We calculate volumes per atom for 8 crystals that contain selenium with r2SCAN+SOC, using the unnamed plane-wave code, and list them below. The mean atomic mass is not a calculated result. It follows from the formula.

```
crystal,structure,mean atomic mass (u),volume per atom (Å³)
CdPb2Te2Se,P-3m1,143.5,30.63
PbSe,rock salt,143.1,29.30
PtGeTeSe,P4/mmm,118.6,21.33
PdSe2,Pnnm,88.1,20.80
Zn2TeSe,P3m1,84.3,25.65
Cd4SeS3,P3m1,78.1,26.21
CaCu2SiSeS3,Cm,46.3,20.36
Li2Se,antifluorite,31.0,17.87
```

Crystals with a higher mean atomic mass tend to have a larger volume per atom as well. Compare PtGeTeSe with Cd4SeS3: the mean atomic mass of PtGeTeSe is higher at 118.6 u (against 78.1 u), but its volume per atom of 21.33 Å³ is smaller than the 26.21 Å³ of Cd4SeS3. The volume per atom ranges from 17.87 Å³ for Li2Se to 30.63 Å³ for CdPb2Te2Se. Whether every crystal listed can be made remains open, since calculations of this kind do not show it. Some exist only on paper.